**Results for crystals that contain hafnium: mean nearest-neighbour distance, density and formation energy**

The following values are calculated, not measured: mean nearest-neighbour distance, density and formation energy for 14 crystals that contain hafnium, obtained with PBEsol in VASP 6.6.1. The mean atomic mass is not a result of the calculations. It follows directly from the formula.

```json
[
  {"crystal": "Hf2MnCo (I4mm)", "mean atomic mass (u)": 117.7, "mean nearest-neighbour distance (Å)": 2.68, "density (g/cm³)": 13.1, "formation energy (eV/atom)": -0.34},
  {"crystal": "HfTiTaNbN4 (P2)", "mean atomic mass (u)": 69.5, "mean nearest-neighbour distance (Å)": 2.16, "density (g/cm³)": 11.1, "formation energy (eV/atom)": -1.57},
  {"crystal": "HfCrN2 (Pmm2)", "mean atomic mass (u)": 64.6, "mean nearest-neighbour distance (Å)": 2.11, "density (g/cm³)": 11.0, "formation energy (eV/atom)": -1.09},
  {"crystal": "HfPbO3 (I4/mcm)", "mean atomic mass (u)": 86.7, "mean nearest-neighbour distance (Å)": 2.18, "density (g/cm³)": 10.6, "formation energy (eV/atom)": -2.66},
  {"crystal": "Hf2Mo3SiCN3 (Imm2)", "mean atomic mass (u)": 72.7, "mean nearest-neighbour distance (Å)": 2.14, "density (g/cm³)": 9.7, "formation energy (eV/atom)": -0.69},
  {"crystal": "YZrHf2 (Pmm2)", "mean atomic mass (u)": 134.3, "mean nearest-neighbour distance (Å)": 3.14, "density (g/cm³)": 9.5, "formation energy (eV/atom)": 0.08},
  {"crystal": "Hf3Cr2Al3 (P6_3/mcm)", "mean atomic mass (u)": 90.1, "mean nearest-neighbour distance (Å)": 2.64, "density (g/cm³)": 9.1, "formation energy (eV/atom)": -0.20},
  {"crystal": "HfWSi4 (Cmmm)", "mean atomic mass (u)": 79.1, "mean nearest-neighbour distance (Å)": 2.66, "density (g/cm³)": 9.1, "formation energy (eV/atom)": -0.41},
  {"crystal": "HfSnO4 (P-4m2)", "mean atomic mass (u)": 60.2, "mean nearest-neighbour distance (Å)": 2.04, "density (g/cm³)": 8.9, "formation energy (eV/atom)": -2.64},
  {"crystal": "Hf2W2PbS6 (P4/mmm)", "mean atomic mass (u)": 102.2, "mean nearest-neighbour distance (Å)": 2.51, "density (g/cm³)": 8.8, "formation energy (eV/atom)": -0.71},
  {"crystal": "Ba2HfPbO6 (P4/mmm)", "mean atomic mass (u)": 75.6, "mean nearest-neighbour distance (Å)": 2.26, "density (g/cm³)": 8.4, "formation energy (eV/atom)": -2.63},
  {"crystal": "HfSn3O8 (Amm2)", "mean atomic mass (u)": 55.2, "mean nearest-neighbour distance (Å)": 2.03, "density (g/cm³)": 8.1, "formation energy (eV/atom)": -2.13},
  {"crystal": "HfTi4NbC6 (P3m1)", "mean atomic mass (u)": 44.6, "mean nearest-neighbour distance (Å)": 2.18, "density (g/cm³)": 7.1, "formation energy (eV/atom)": -0.88},
  {"crystal": "Hf2TiVSi8 (Cm)", "mean atomic mass (u)": 56.7, "mean nearest-neighbour distance (Å)": 2.50, "density (g/cm³)": 6.4, "formation energy (eV/atom)": -0.56}
]
```

Crystals with a larger mean nearest-neighbour distance tend to have a higher formation energy as well, although the trend is not strict. Compare Ba2HfPbO6 with Hf2Mo3SiCN3. The mean nearest-neighbour distance is 2.26 Å for Ba2HfPbO6 and 2.14 Å for Hf2Mo3SiCN3, so it is larger for Ba2HfPbO6, yet the formation energy of Ba2HfPbO6, −2.63 eV/atom, is lower than the −0.69 eV/atom of Hf2Mo3SiCN3.

HfPbO3 and HfCrN2 do not follow the tendency either. For HfPbO3 the mean nearest-neighbour distance is larger (2.18 Å, as opposed to 2.11 Å for HfCrN2), whereas its formation energy is lower, −2.66 eV/atom compared with −1.09 eV/atom. For HfPbO3 the mean nearest-neighbour distance is 2.18 Å, and for Hf2Mo3SiCN3 it is 2.14 Å, so the two are close. Their formation energies, however, are −2.66 eV/atom and −0.69 eV/atom.

As a caveat, the calculations do not demonstrate that all of these crystals can be produced. Some of them have so far been described only on paper.